For 10 crystals that contain carbon, the density and mean nearest-neighbour distance were calculated with PBE using CP2K, and the results are collected in the table. The mean atomic mass in the table was not a result of the calculations but followed from the formula of each crystal.

```json
[
  {"crystal": "NbWCN", "structure": "Pm", "density (g/cm³)": 10.770, "mean nearest-neighbour distance (Å)": 2.05, "mean atomic mass (u)": 75.7},
  {"crystal": "Co2C", "structure": "Pnnm", "density (g/cm³)": 7.870, "mean nearest-neighbour distance (Å)": 1.90, "mean atomic mass (u)": 43.3},
  {"crystal": "Ge2CO6", "structure": "C2", "density (g/cm³)": 4.040, "mean nearest-neighbour distance (Å)": 1.57, "mean atomic mass (u)": 28.1},
  {"crystal": "SiGe2C", "structure": "R3m", "density (g/cm³)": 4.722, "mean nearest-neighbour distance (Å)": 2.13, "mean atomic mass (u)": 46.3},
  {"crystal": "Si3Ge2SnC2", "structure": "P3m1", "density (g/cm³)": 4.754, "mean nearest-neighbour distance (Å)": 2.19, "mean atomic mass (u)": 46.5},
  {"crystal": "Ti2Nb4C3", "structure": "P-3m1", "density (g/cm³)": 6.706, "mean nearest-neighbour distance (Å)": 2.17, "mean atomic mass (u)": 55.9},
  {"crystal": "VWCO", "structure": "R3m", "density (g/cm³)": 10.282, "mean nearest-neighbour distance (Å)": 2.07, "mean atomic mass (u)": 65.7},
  {"crystal": "Ta4Ru2C3N3", "structure": "P-62m", "density (g/cm³)": 12.876, "mean nearest-neighbour distance (Å)": 2.20, "mean atomic mass (u)": 83.7},
  {"crystal": "LuNbC2", "structure": "R-3m", "density (g/cm³)": 9.659, "mean nearest-neighbour distance (Å)": 2.29, "mean atomic mass (u)": 73.0},
  {"crystal": "Ta3WC4", "structure": "Cmmm", "density (g/cm³)": 14.809, "mean nearest-neighbour distance (Å)": 2.21, "mean atomic mass (u)": 96.8}
]
```

Across the table, the mean atomic mass was generally higher for crystals whose mean nearest-neighbour distance was larger. Against this tendency, Si3Ge2SnC2 had a larger mean nearest-neighbour distance than NbWCN (2.19 Å against 2.05 Å) but a mean atomic mass that was lower (46.5 u against 75.7 u). In this set, the mean nearest-neighbour distance was largest for LuNbC2, with 2.29 Å, and smallest for Ge2CO6, with 1.57 Å. With a mean nearest-neighbour distance of 2.19 Å for Si3Ge2SnC2 and 2.20 Å for Ta4Ru2C3N3, the two crystals were close in mean nearest-neighbour distance, yet their mean atomic mass came out clearly apart, at 46.5 u and 83.7 u. The volumes from PBE were probably slightly larger than measured ones, which made the densities slightly too low.